Given below are change in volume per atom and substitution energy of 18 point defects in crystals that contain nickel, as calculated with PBE using VASP 6.6.1.

| crystal | crystal structure | defect | change in volume (%) | substitution energy (eV) |
|---|---|---|---|---|
| CoNi2RuSi8 | Cmmm | Ag-doped, cell of 24 atoms | 4.032 | 2.753 |
| NiMoP | P-62m | Sb-doped, cell of 27 atoms | 3.440 | 2.898 |
| ScNi2 | cubic Laves | Ag-doped, cell of 24 atoms | 2.641 | 1.111 |
| Ni | fcc | Pd-doped, cell of 27 atoms | 1.749 | 0.241 |
| ZrNi5 | F-43m | Y-doped, cell of 24 atoms | 1.688 | 0.719 |
| FeNiB2 | Amm2 | Al-doped, cell of 24 atoms | 1.512 | 0.885 |
| YNi2Si2 | I4/mmm | Al-doped, cell of 25 atoms | 1.353 | 0.661 |
| NiO | R-3m | Ga-doped, cell of 28 atoms | 1.314 | -1.182 |
| Fe3Co2Ni | P4/mmm | Pd-doped, cell of 24 atoms | 1.286 | 0.122 |
| CoNi3Si8 | Pm-3m | Ge-doped, cell of 24 atoms | 1.163 | 0.589 |
| K2NiF4 | I4/mmm | Cu-doped, cell of 28 atoms | 1.081 | 0.709 |
| Ni3Si | Cu3Au type | Ga-doped, cell of 32 atoms | 0.817 | 0.671 |
| Al2NiAgRu | I4mm | Pd-doped, cell of 25 atoms | 0.636 | -1.116 |
| Ni2AgSn | Heusler | Li-doped, cell of 32 atoms | 0.517 | -0.738 |
| NiAg | R-3m | In-doped, cell of 32 atoms | 0.517 | -0.716 |
| NiWO4 | P2/c | Cr-doped, cell of 24 atoms | -0.077 | -2.267 |
| NiPd2RuGe2 | P-4m2 | Fe-doped, cell of 24 atoms | -0.930 | -0.213 |
| Ni3Pt | Cu3Au type | Co-doped, cell of 32 atoms | -1.265 | 0.396 |

The substitution energy ranges from -2.267 eV for Cr-doped NiWO4 to 2.898 eV for Sb-doped NiMoP. A higher substitution energy mostly goes with a larger change in volume per atom here. Against this trend, the change in volume per atom of Co-doped Ni3Pt (-1.265 %) is smaller than that of Ga-doped NiO (1.314 %), even though the substitution energy of Co-doped Ni3Pt (0.396 eV) is higher than that of Ga-doped NiO (-1.182 eV). Averaged over the 3 crystals that contain silver, the substitution energy is -0.857 eV. Over the remaining crystals it is 0.540 eV.

All defects are taken as neutral, with energies referred to exchange of atoms with the pure elements.